# Calculated bulk modulus, minimum optical phonon frequency and maximum zone-centre phonon frequency without LO shift of crystals that contain tellurium

The table lists the bulk modulus, minimum optical phonon frequency and maximum zone-centre phonon frequency without LO shift of 14 crystals that contain tellurium, calculated with MACE-MPA-0 in MACE.

```
crystal,structure,bulk modulus (GPa),min. optical phonon at Γ (cm⁻¹),"max. phonon at Γ, no LO shift (cm⁻¹)"
TlAgTe,P4/nmm,24.63,20.9,97.5
SnPb4Te5,C2/m,37.98,31.1,107.2
NaBiTe2,Fdd2,17.55,29.8,118.3
Ba4TeSe3,Pm-3m,35.40,45.4,121.8
Zn2CdTe3,Imm2,41.66,41.7,164.1
ZrSnTe,P4/nmm,87.16,78.1,181.3
Zn3CdTe2Se2,Pm,44.75,38.9,196.3
Mg2ZnCdTe4,Pm,36.42,31.3,240.9
Co3Bi2Te2,C2/m,31.81,42.6,245.5
AlAuTeSe,P4/nmm,43.25,18.9,269.5
Y2Te2O,P-6m2,50.06,13.3,277.9
Ga2Cu2TeS3,C2,61.22,68.2,299.5
Be3CdTe2S2,R3m,55.34,44.6,516.0
Sc2TeO2,I4/mmm,83.18,47.6,529.2
```

Crystals with a higher bulk modulus mostly have a higher maximum zone-centre phonon frequency without LO shift as well. An exception appears with Zn2CdTe3, whose bulk modulus of 41.66 GPa exceeds that of Co3Bi2Te2 (31.81 GPa). Its maximum zone-centre phonon frequency without LO shift, 164.1 cm⁻¹, is nevertheless lower than that of Co3Bi2Te2, 245.5 cm⁻¹. The bulk modulus is highest for ZrSnTe and lowest for NaBiTe2, with values of 87.16 GPa and 17.55 GPa. A calculated structure is not proof that a crystal can be made. Several of the crystals here are known only from calculations.